Calculated maximum zone-centre phonon frequency without LO shift and volume per atom of crystals that contain germanium

The table below gives the calculated maximum zone-centre phonon frequency without LO shift and volume per atom of 11 crystals that contain germanium, obtained with PBEsol in the unnamed code. The mean atomic mass column is derived from the formula and is not a result of the runs.

```json
[
  {"crystal": "TiSi4GeN8", "structure": "Pm", "mean atomic mass (u)": 24.6, "max. phonon at Γ, no LO shift (cm⁻¹)": 1005.77, "volume per atom (Å³)": 11.3},
  {"crystal": "Ge2SiN4", "structure": "R3m", "mean atomic mass (u)": 32.8, "max. phonon at Γ, no LO shift (cm⁻¹)": 879.17, "volume per atom (Å³)": 9.4},
  {"crystal": "WSiGe2O8", "structure": "P3m1", "mean atomic mass (u)": 40.4, "max. phonon at Γ, no LO shift (cm⁻¹)": 1048.46, "volume per atom (Å³)": 22.0},
  {"crystal": "ZrNbGe2O6", "structure": "Pmm2", "mean atomic mass (u)": 42.5, "max. phonon at Γ, no LO shift (cm⁻¹)": 731.27, "volume per atom (Å³)": 13.4},
  {"crystal": "SiGe", "structure": "I-4m2", "mean atomic mass (u)": 50.4, "max. phonon at Γ, no LO shift (cm⁻¹)": 258.70, "volume per atom (Å³)": 16.6},
  {"crystal": "SiGe11", "structure": "P3m1", "mean atomic mass (u)": 68.9, "max. phonon at Γ, no LO shift (cm⁻¹)": 380.29, "volume per atom (Å³)": 22.5},
  {"crystal": "ZrTiGe2", "structure": "P-6m2", "mean atomic mass (u)": 71.1, "max. phonon at Γ, no LO shift (cm⁻¹)": 310.82, "volume per atom (Å³)": 17.4},
  {"crystal": "AgGeAs", "structure": "P4_2/mmc", "mean atomic mass (u)": 85.1, "max. phonon at Γ, no LO shift (cm⁻¹)": 280.93, "volume per atom (Å³)": 21.9},
  {"crystal": "TaSiGe2", "structure": "R-3m", "mean atomic mass (u)": 88.6, "max. phonon at Γ, no LO shift (cm⁻¹)": 270.32, "volume per atom (Å³)": 16.8},
  {"crystal": "RuMoGe", "structure": "P-6m2", "mean atomic mass (u)": 89.9, "max. phonon at Γ, no LO shift (cm⁻¹)": 294.21, "volume per atom (Å³)": 14.3},
  {"crystal": "In4GeSb2Se", "structure": "I-42m", "mean atomic mass (u)": 106.8, "max. phonon at Γ, no LO shift (cm⁻¹)": 216.53, "volume per atom (Å³)": 32.0}
]
```

Crystals with a higher maximum zone-centre phonon frequency without LO shift tend to have a lower mean atomic mass. Compare RuMoGe and SiGe: 294.21 cm⁻¹ against 258.70 cm⁻¹ for the maximum zone-centre phonon frequency without LO shift, but 89.9 u against 50.4 u for the mean atomic mass, so the mean atomic mass of RuMoGe is higher despite its higher maximum zone-centre phonon frequency without LO shift. The highest maximum zone-centre phonon frequency without LO shift belongs to WSiGe2O8 (1048.46 cm⁻¹), the lowest maximum zone-centre phonon frequency without LO shift to In4GeSb2Se (216.53 cm⁻¹).